**Calculated maximum atomic spin moment, degree of spin polarisation near the Fermi level and density of states near the Fermi level of crystals with the cubic Laves structure**

This section reports maximum atomic spin moment, degree of spin polarisation near the Fermi level and density of states near the Fermi level of 8 crystals with the cubic Laves structure, computed with PBE in FLEUR. The calculations were performed on structures previously relaxed with PBEsol.

```
crystal  max. spin moment of an atom (μB)  degree of spin polarisation (%)  DOS within 0.2 eV of the Fermi level (states/eV per atom)
LuMn2                               0.247                            31.58                                                      1.320
TaCo2                               0.250                            13.42                                                      1.422
Co2Mo                               0.666                            24.31                                                      1.616
CeMg2                               0.920                            65.14                                                      2.609
LuCo2                               1.061                            52.40                                                      1.139
TaFe2                               1.315                            16.58                                                      1.298
ScFe2                               1.628                            21.62                                                      0.722
YFe2                                1.788                             1.06                                                      0.956
```

YFe2 has the largest maximum atomic spin moment in this set (1.788 μB). The smallest value is that of LuMn2 (0.247 μB). There is a tendency for the density of states near the Fermi level to be lower in crystals whose maximum atomic spin moment is larger, with some exceptions.

The tendency does not hold for CeMg2 compared with LuMn2. With a larger maximum atomic spin moment (0.920 μB, against 0.247 μB for LuMn2), CeMg2 has a higher density of states near the Fermi level, 2.609 states/eV per atom against 1.320 states/eV per atom. A mean maximum atomic spin moment of 1.577 μB is found for the 3 crystals that contain iron, and one of 0.629 μB for the rest.